The table below lists the density of states near the Fermi level, Fermi velocity and lattice parameter a of 6 crystals of the CsCl type, all calculated with PW91 in SIESTA 5.4.2.

| crystal | DOS within 0.2 eV of the Fermi level (states/eV per atom) | mean Fermi velocity (×10⁵ m/s) | a (Å) |
|---|---|---|---|
| MgAg | 0.29 | 13.025 | 3.324 |
| CaIn | 0.49 | 8.916 | 3.880 |
| PdSi | 0.39 | 8.471 | 3.083 |
| ZnRe | 0.86 | 5.613 | 3.039 |
| PtIr | 1.54 | 3.586 | 3.137 |
| AlCo | 0.45 | 3.081 | 2.858 |

The lattice parameter a ranges from 2.858 Å for AlCo up to 3.880 Å for CaIn. The Fermi velocity and the lattice parameter a tend to rise together: a higher Fermi velocity mostly goes with a larger lattice parameter a. Compare MgAg with CaIn. The Fermi velocity is 13.025 ×10⁵ m/s for MgAg and 8.916 ×10⁵ m/s for CaIn, so MgAg has the higher Fermi velocity, but its lattice parameter a is smaller: 3.324 Å against 3.880 Å.